# Calculated band gaps of crystals that contain germanium

For 10 crystals that contain germanium we calculated the band gaps with RPBE, using Quantum ESPRESSO 7.5, and collected the results in the table below. The structures used here are not relaxed with the same method. They were relaxed earlier with PBEsol. The mean atomic mass in the table is not a result of the calculations. It follows directly from the formula.

| crystal | band gap (eV) | mean atomic mass (u) |
|---|---|---|
| BaGe2 (I4_1/amd) | 0.00 | 94 |
| LaMg2Ge2 (P-3m1) | 0.00 | 67 |
| Ti3MoGe4 (R3) | 0.00 | 66 |
| Ti3NbGe4 (Pmmm) | 0.00 | 66 |
| ZrHfTi2Si4Ge4 (C2) | 0.00 | 64 |
| GeO2 (rutile) | 1.80 | 35 |
| Ge2SiN4 (Imma) | 2.52 | 33 |
| Si2GeN4 (Pm) | 3.85 | 26 |
| Si3GeC4 (Pmm2) | 1.49 | 26 |
| Si2GeO6 (C2) | 4.99 | 25 |

The 5 crystals that contain silicon have a mean band gap of 2.57 eV. The others have a mean of 0.36 eV. As a rule, the band gap is smaller where the mean atomic mass is higher. This is a tendency, not a strict law. Ge2SiN4 and Si3GeC4 are an example where the tendency fails: the mean atomic mass of Ge2SiN4 is higher (33 u against 26 u), and still its band gap, 2.52 eV, is larger than the 1.49 eV found for Si3GeC4.